### Change in volume per atom, density of states near the Fermi level and distance to the site's neighbours for a set of point defects in crystals that contain silicon

All values in the table are calculated. They cover the change in volume per atom, density of states near the Fermi level and distance to the site's neighbours of 10 point defects in crystals that contain silicon and come from LDA runs in CP2K.

| crystal | crystal structure | defect | change in volume (%) | DOS within 0.4 eV of the Fermi level (states/eV per atom) | mean distance to neighbours (Å) |
|---|---|---|---|---|---|
| Ti3NiSi4 | Pm | 25% Ge | 1.478 | 0.52 | 2.59 |
| Si2GeC | P6_3mc | 6.25% Ga | 0.687 | 0.14 | 2.13 |
| ZrTiSi2 | Pmn2_1 | 6.25% Ge | 0.387 | 0.35 | 2.64 |
| Si3GeC2 | Imm2 | 25% B | 3.758 | 0.07 | 1.96 |
| Si5C | P-6m2 | 10% B | -8.063 | 0.16 | 1.65 |
| Si3C2 | R3m | 25% B | 3.527 | 0.21 | 1.60 |
| SiGeSn2 | P3m1 | Sb-doped, cell of 32 atoms | 2.107 | 0.18 | 2.79 |
| ZrTi3Si3Ge | Pm | 8.33% Sb, +2.4% biaxial strain in the (001) plane | 1.042 | 0.47 | 2.74 |
| Si4GeC3 | P-43m | 12.5% Ga | 1.334 | 0.20 | 2.11 |
| Si5Sn3 | P3m1 | 20% P | -0.329 | 0.24 | 2.43 |

Of these crystals, Si3GeC2 with 25% B has the largest change in volume per atom, at 3.758 %, whilst Si5C with 10% B has the smallest change in volume per atom, at -8.063 %. The values give no clear sign that change in volume per atom and density of states near the Fermi level are connected in this set.